Crystals that contain tellurium: mean nearest-neighbour distance, density of states near the Fermi level and density

This table gathers 9 crystals that contain tellurium and gives the mean nearest-neighbour distance, density of states near the Fermi level and density of each, as PBE predicts them in VASP 6.6.1. PBE typically overestimates volumes a little, so its densities fall slightly below measured values. Some of these crystals exist only on paper, and calculations of this kind do not reveal which of them can be made.

```
crystal             mean nearest-neighbour distance (Å)  DOS within 0.2 eV of the Fermi level (states/eV per atom)  density (g/cm³)
ZnPb2TeS2 (I4mm)                                  2.742                                                       0.20             6.39
Pt2IrTe6 (C2/m)                                   2.688                                                       0.23             9.68
Hg3PbTe2Se2 (R3m)                                 2.994                                                       0.38             9.03
CuPbTe2 (P4/mmm)                                  3.002                                                       0.69             7.61
GeTe (WC type)                                    3.037                                                       0.42             6.06
Ag2Bi2Te3S3 (Cm)                                  2.631                                                       0.27             5.94
SnAs2Te2S2 (I-4m2)                                2.730                                                       0.60             5.40
CoPtTe2 (P-3m1)                                   2.678                                                       0.76            10.62
ScNbTe3 (R-3)                                     2.860                                                       0.65             6.27
```

The largest mean nearest-neighbour distance belongs to GeTe (3.037 Å) and the smallest to Ag2Bi2Te3S3 (2.631 Å). The densities of states near the Fermi level scatter without a clear trend when we order the crystals by mean nearest-neighbour distance.